Below are 18 crystals of space group P3m1. Their effective hole mass and minimum direct gap come from calculations with SCAN, run in VASP 6.6.1. Before these calculations, each structure had been relaxed with PBEsol.

```
crystal     hole mass (mₑ)  minimum direct gap (eV)
InBN2                  0.4                      1.0
MgZnGe2O4              2.6                      1.0
Al2Ga3InN6             0.6                      1.2
ScAl5N6                1.5                      3.4
LaYSe3                 0.3                      2.1
Si5GeC6                0.6                      3.5
SrGeCO                 1.8                      1.7
BaTiCO                 2.1                      1.5
Al2CS                  0.5                      2.7
Al2GaN3                0.7                      3.4
Al2SbAs                0.3                      0.8
Al2InB3N6              1.1                      0.9
ZnCd3Se4               0.3                      1.1
B2PN                   0.3                      1.1
Y3Al2InN6              0.5                      1.6
ScGaInN3               0.6                      2.2
SrHfCO                 1.4                      2.0
TiSi4C5                0.7                      1.8
```

Si5GeC6 has the largest minimum direct gap in the table, 3.5 eV. At the other end, Al2SbAs has the smallest minimum direct gap, 0.8 eV. The minimum direct gap and the effective hole mass show no clear relation in this table.